The 12 crystals of space group P6_3mc that contain sulfur in the table come with their density and lattice parameter a. These are PET-MAD-S 1.6+D3(BJ) results from UPET. The mean atomic mass follows directly from each formula.

| crystal | density (g/cm³) | mean atomic mass (u) | a (Å) |
|---|---|---|---|
| MgS | 2.094 | 28 | 3.99 |
| Al2SeS | 2.940 | 41 | 3.67 |
| ZnS | 4.197 | 49 | 3.79 |
| ZnIn2S4 | 4.432 | 60 | 3.87 |
| Ga2SeS | 4.549 | 63 | 3.66 |
| CdS | 4.803 | 72 | 4.14 |
| In2SeS | 5.080 | 85 | 3.94 |
| SnSeS | 5.207 | 77 | 3.74 |
| MoSeS | 5.985 | 69 | 3.23 |
| MoTeS | 6.705 | 85 | 3.35 |
| WSeS | 8.483 | 98 | 3.23 |
| WTeS | 8.989 | 114 | 3.33 |

On the whole, the density is lower in crystals whose lattice parameter a is larger. CdS and Al2SeS go against this tendency. CdS has the larger lattice parameter a (4.14 Å against 3.67 Å), but its density is higher (4.803 g/cm³ against 2.940 g/cm³). One element moves down its group in Al2SeS 3.67 Å, Ga2SeS 3.66 Å, In2SeS 3.94 Å. The lattice parameter a does not follow this in a single direction.